## Computed band gap and density, crystals of space group P-4m2 that contain sulfur

VASP was used with LAK to calculate the band gap and density of the 8 crystals of space group P-4m2 that contain sulfur tabulated below.

<table>
<tr><th>crystal</th><th>band gap (eV)</th><th>density (g/cm³)</th></tr>
<tr><td>Cd2SeS</td><td>1.41</td><td>4.90</td></tr>
<tr><td>Zn2SeS</td><td>2.44</td><td>4.57</td></tr>
<tr><td>CuInS2</td><td>0.49</td><td>4.53</td></tr>
<tr><td>YCuS2</td><td>1.76</td><td>3.71</td></tr>
<tr><td>MgCdS2</td><td>2.88</td><td>3.40</td></tr>
<tr><td>Be2SeS</td><td>3.47</td><td>3.33</td></tr>
<tr><td>NaLi2AgS2</td><td>2.49</td><td>3.03</td></tr>
<tr><td>Na2MgS2</td><td>3.63</td><td>1.85</td></tr>
</table>

The values of density span from 1.85 g/cm³ (Na2MgS2) up to 4.90 g/cm³ (Cd2SeS). There is a broad tendency for a larger band gap to go with a lower density. One counter-example is Cd2SeS, whose band gap of 1.41 eV is larger than the 0.49 eV of CuInS2. Even so, its density is higher, at 4.90 g/cm³ compared with 4.53 g/cm³. Averaged over the 3 entries that contain selenium, the density is 4.27 g/cm³, compared with 3.30 g/cm³ for the rest.